### Computed density, volume per atom and band gap for crystals of space group Pmm2 that contain phosphorus

Calculated values of the density, volume per atom and band gap are reported for 11 crystals of space group Pmm2 that contain phosphorus. VASP was used throughout, with PBE as the method. The mean atomic mass is included for reference and is derived from the chemical formula rather than from the calculations.

```
crystal      mean atomic mass (u)  density (g/cm³)  volume per atom (Å³)  band gap (eV)
Ga4SbAs2P                   72.68            4.933                  24.5           0.00
Nb3VP4                      56.69            6.110                  15.4           0.00
WMoAsP                      96.42           10.341                  15.5           0.00
TaRuP2                      85.99            9.739                  14.7           0.00
GaBSbP                      58.32            4.983                  19.4           0.00
AlGaIn2As3P                 72.76            4.706                  25.7           0.26
Al4SbP3                     40.33            2.926                  22.9           0.53
SrHgPI                     111.52            5.185                  35.7           0.99
AlGaInAsP2                  58.07            4.104                  23.5           1.05
AlGa3As2P2                  55.99            4.185                  22.2           1.09
Al6AsP5                     32.64            2.547                  21.3           1.36
```

Crystals with a higher density tend to have a smaller band gap. This tendency does not hold for SrHgPI and Ga4SbAs2P. Although SrHgPI has the higher density of the two (5.185 g/cm³ against 4.933 g/cm³), its band gap, 0.99 eV, is larger than that of Ga4SbAs2P, 0.00 eV. When the crystals are grouped, the 5 that contain aluminium show a mean band gap of 0.86 eV, while the remainder show 0.17 eV. Measured volumes are, as a rule, slightly smaller than those calculated with PBE. The calculated densities are accordingly somewhat too low.